# Computed minimum direct gaps of crystals that contain phosphorus

We calculated minimum direct gaps for 7 crystals that contain phosphorus. The method was HSE06. The program was VASP. The results are listed below. Before these calculations, all structures had been relaxed with PBE. The mean atomic mass follows directly from the formula of each crystal.

| crystal | structure | minimum direct gap (eV) | mean atomic mass (u) |
|---|---|---|---|
| LiBeP | P4/nmm | 2.271 | 15.6 |
| Al4AsP3 | Amm2 | 2.169 | 34.5 |
| Al3InP4 | R3m | 2.755 | 40.0 |
| Al2AsP | C2 | 2.185 | 40.0 |
| LiPSe2 | Cm | 0.535 | 49.0 |
| Ga4AsP3 | Cm | 2.060 | 55.8 |
| GaIn3P4 | P-43m | 1.468 | 67.3 |

The mean atomic masses mostly run against the minimum direct gaps. A crystal with a larger minimum direct gap usually has a lower mean atomic mass. Compare Al3InP4 with Al4AsP3. The minimum direct gap of Al3InP4, 2.755 eV, is larger than the 2.169 eV of Al4AsP3. The mean atomic mass of Al3InP4, 40.0 u, is higher than the 34.5 u of Al4AsP3. This goes against the tendency.